### Comparing mean nearest-neighbour distance and layer spacing across sheets that contain molybdenum

The table below gives the mean nearest-neighbour distance and layer spacing for 11 sheets that contain molybdenum. All numbers come from PBE+D3(BJ) calculations run in the unnamed code.

```
crystal        form  mean nearest-neighbour distance (Å)  layer spacing (Å)
W2MoS6     2 layers                                 2.40              6.050
MoPI       3 layers                                 2.55              6.208
Mo4Te6SeS  2 layers                                 2.62             13.114
Mo3Se2S4   2 layers                                 2.43              6.137
ReMoSe4    2 layers                                 2.51              6.407
MoSeS      2 layers                                 2.44              6.236
MoPBr      2 layers                                 2.50              6.222
WMo2S6     3 layers                                 2.40              6.024
NbReMoS6   3 layers                                 2.40              6.039
MoS2       4 layers                                 2.40              6.010
MoTeS      3 layers                                 2.52              6.429
```

In most cases, a larger mean nearest-neighbour distance goes with a larger layer spacing. One exception can be seen when MoPI is compared with ReMoSe4. MoPI has the larger mean nearest-neighbour distance, 2.55 Å against 2.51 Å. But its layer spacing is smaller, 6.208 Å against 6.407 Å.